VASP was used to calculate volume per atom and formation energy at the PBE level for 13 crystals that contain dysprosium, and the table reports the values obtained. Mean atomic masses are obtained from the formulas, not from the calculations.

| crystal | structure | volume per atom (Å³) | mean atomic mass (u) | formation energy (eV/atom) |
|---|---|---|---|---|
| Dy6Co6P17 | I-43m | 16.8 | 64 | -0.80 |
| DyMnZn4 | Pmma | 17.6 | 80 | -0.10 |
| DyCo6Ge6 | P6/mmm | 13.6 | 73 | -0.34 |
| DyFeB3C | Pbam | 9.3 | 44 | -0.43 |
| Dy2In3Co2 | Pnma | 20.6 | 112 | -0.28 |
| BaDy2NiS5 | I4/mcm | 21.7 | 76 | -1.93 |
| Dy4CoRh6Si6 | Im-3m | 16.7 | 88 | -0.94 |
| Dy2Co3Si3Sn2 | Ibam | 16.9 | 82 | -0.50 |
| DyBeFe12 | Fm-3c | 12.9 | 60 | 0.02 |
| Pr2DyNi3Ge6 | R-3m | 18.0 | 88 | -0.48 |
| Dy3Ni4P4 | Pmmm | 15.5 | 77 | -1.13 |
| DyBi | NiAs type | 33.7 | 186 | -0.82 |
| DyMn6Sn6 | P6/mmm | 17.8 | 93 | -0.12 |

The largest volume per atom in the table belongs to DyBi (33.7 Å³), the smallest to DyFeB3C (9.3 Å³). In general, where the mean atomic mass is higher, the volume per atom is larger too. The tendency does not hold for Dy4CoRh6Si6 compared with BaDy2NiS5. Although the mean atomic mass of Dy4CoRh6Si6 is higher (88 u against 76 u), its volume per atom, 16.7 Å³, is smaller than the 21.7 Å³ of BaDy2NiS5.

Volumes obtained with PBE are usually slightly larger than measured ones. The densities are correspondingly slightly too low.